### Computed mean nearest-neighbour distance, density, density of states near the Fermi level and Fermi velocity for crystals of the Cu3Au type

This memo reports the mean nearest-neighbour distance, density, density of states near the Fermi level and Fermi velocity of 8 crystals of the Cu3Au type. All values were calculated with vdW-DF-C09 using SIESTA.

```
crystal  mean nearest-neighbour distance (Å)  density (g/cm³)  DOS within 0.2 eV of the Fermi level (states/eV per atom)  mean Fermi velocity (×10⁵ m/s)
NiPt3                                  2.707            19.06                                                      1.603                             3.0
VIr3                                   2.687            18.98                                                      0.544                             4.8
VZn3                                   2.652             7.78                                                      0.458                             3.8
Nb3Si                                  2.857             7.73                                                      1.023                             3.4
YIn3                                   3.240             7.48                                                      0.438                             7.4
ScGa3                                  2.882             6.23                                                      0.452                             6.1
Sc3In                                  3.156             4.66                                                      1.763                             1.8
ScAl3                                  2.897             3.04                                                      0.317                             7.4
```

Of the crystals in the table, YIn3 has the largest mean nearest-neighbour distance, at 3.240 Å, and VZn3 has the smallest, at 2.652 Å. As a rule, though not without exceptions, the crystals with the larger mean nearest-neighbour distance are those with the lower density. The tendency is not followed by NiPt3 and VZn3. Here NiPt3 has the larger mean nearest-neighbour distance, 2.707 Å compared with 2.652 Å, while its density of 19.06 g/cm³ is higher than the value of 7.78 g/cm³ for VZn3. Another case of this kind is found in YIn3 and ScAl3. The mean nearest-neighbour distance of YIn3, 3.240 Å, is larger than that of ScAl3, 2.897 Å. Nevertheless, the density of YIn3 (7.48 g/cm³) is higher than that of ScAl3 (3.04 g/cm³).